Change in volume per atom, distance to the site's neighbours and maximum gap near the Fermi level of thallium-doped crystals

The table lists 7 thallium-doped crystals with their change in volume per atom, distance to the site's neighbours and maximum gap near the Fermi level. All values come from HSE06 calculations run in the unnamed code.

```
crystal,crystal structure,defect,change in volume (%),mean distance to neighbours (Å),max. gap near the Fermi level (eV)
InBiO3,R3c,"Tl-doped, cell of 40 atoms",0.953,2.27,3.85
In3AgP2Se2,P-4m2,"Tl-doped, cell of 32 atoms",0.363,2.60,0.84
InCuSe2,I-42d,"Tl-doped, cell of 32 atoms",0.297,2.67,0.68
Al4C3,R-3m,"Tl-doped, cell of 49 atoms",1.843,2.08,2.32
InAg2BSe4,I-4,"Tl-doped, cell of 32 atoms",0.534,2.67,1.30
SiN2,Pa-3,"Tl-doped, cell of 48 atoms",4.007,2.14,5.43
AlAgO2,P6_3/mmc,"Tl-doped, cell of 32 atoms",5.607,2.16,2.46
```

The change in volume per atom and the maximum gap near the Fermi level tend to move together. A larger change in volume per atom usually comes with a larger maximum gap near the Fermi level. There can be exceptions. Compare Tl-doped Al4C3 with Tl-doped InBiO3. The change in volume per atom is 1.843 % for Tl-doped Al4C3 and 0.953 % for Tl-doped InBiO3. The maximum gap near the Fermi level is 2.32 eV for Tl-doped Al4C3 and 3.85 eV for Tl-doped InBiO3. So here the trend breaks, since the maximum gap near the Fermi level of Tl-doped Al4C3 is smaller.